**Computed surface energy, density of states near the Fermi level, work function and mean nearest-neighbour distance for a set of films that contain scandium**

For each of 19 films that contain scandium, the table gives the surface energy, density of states near the Fermi level, work function and mean nearest-neighbour distance as calculated with r2SCAN in the unnamed code.

| crystal | crystal structure | film | surface energy (J/m²) | DOS within 0.2 eV of the Fermi level (states/eV per atom) | work function (eV) | mean nearest-neighbour distance (Å) |
|---|---|---|---|---|---|---|
| Y4ScAs5(001) | I4/m | 8.5 Å | 0.7 | 0.04 | 3.827 | 2.81 |
| ScAl2GaP4(110) | P4/mmm | 12.9 Å | 0.6 | 0.29 | 4.631 | 2.49 |
| Sc5As4Se(110) | I4/m | 6.0 Å | 1.3 | 0.39 | 3.788 | 2.61 |
| ScZrGa2Ge2(010) | Amm2 | 7.7 Å | 1.2 | 0.47 | 4.114 | 2.73 |
| ScIn3C3(11-20) | P-6m2 | 3.8 Å | 0.4 | 0.50 | 4.113 | 2.19 |
| Sc2CN(110) | P4/mmm | 4.6 Å | 1.4 | 0.53 | 4.184 | 2.20 |
| Sc2BiP(11-20) | P6_3/mmc | 9.4 Å | 1.2 | 0.53 | 4.157 | 2.67 |
| ScWO4(010) | Cmmm | 6.9 Å | 0.8 | 0.56 | 4.462 | 1.97 |
| Sc3AuRu2(110) | P4/mmm | 9.2 Å | 1.9 | 0.65 | 4.027 | 2.71 |
| ScNbSi2(010) | Pmc2_1 | 10.4 Å | 2.0 | 0.65 | 3.744 | 2.52 |
| Sc5GeTe4(100) | I4/m | 13.7 Å | 0.8 | 0.67 | 3.193 | 2.76 |
| Y2Sc2Si3(11-20) | P-6m2 | 9.4 Å | 1.1 | 0.71 | 3.661 | 2.66 |
| Sc2Nb2AgAu(010) | Cm | 4.5 Å | 1.7 | 0.74 | 3.598 | 2.79 |
| ScC(001) | rock salt | 9.3 Å | 1.5 | 0.77 | 4.185 | 2.31 |
| Mg2Sc6O(111) | Fm-3m | 15.6 Å | 1.3 | 0.95 | 3.895 | 2.44 |
| YScSb(100) | P4/nmm | 10.7 Å | 1.2 | 1.08 | 3.550 | 3.06 |
| ScHfCu2(110) | P4/mmm | 4.5 Å | 1.6 | 1.13 | 3.749 | 2.57 |
| Sc6As2S(110) | C2/m | 10.6 Å | 1.5 | 1.18 | 3.424 | 2.62 |
| LaScTe(100) | P4/nmm | 4.4 Å | 0.9 | 1.40 | 3.157 | 3.12 |

ScAl2GaP4(110) has the largest work function in the table, 4.631 eV. The smallest is that of LaScTe(100), 3.157 eV. A larger mean nearest-neighbour distance mostly goes with a smaller work function in these crystals. Counter to this, Y4ScAs5(001) combines a larger mean nearest-neighbour distance than Sc6As2S(110) (2.81 Å against 2.62 Å) with a larger work function (3.827 eV against 3.424 eV). The 3 crystals that contain carbon have a mean work function of 4.161 eV, the remaining ones 3.811 eV. ScZrGa2Ge2(010) (mean nearest-neighbour distance 2.73 Å) and Sc5GeTe4(100) (mean nearest-neighbour distance 2.76 Å) are nearly equal in mean nearest-neighbour distance but not in work function, which is 4.114 eV for ScZrGa2Ge2(010) and 3.193 eV for Sc5GeTe4(100).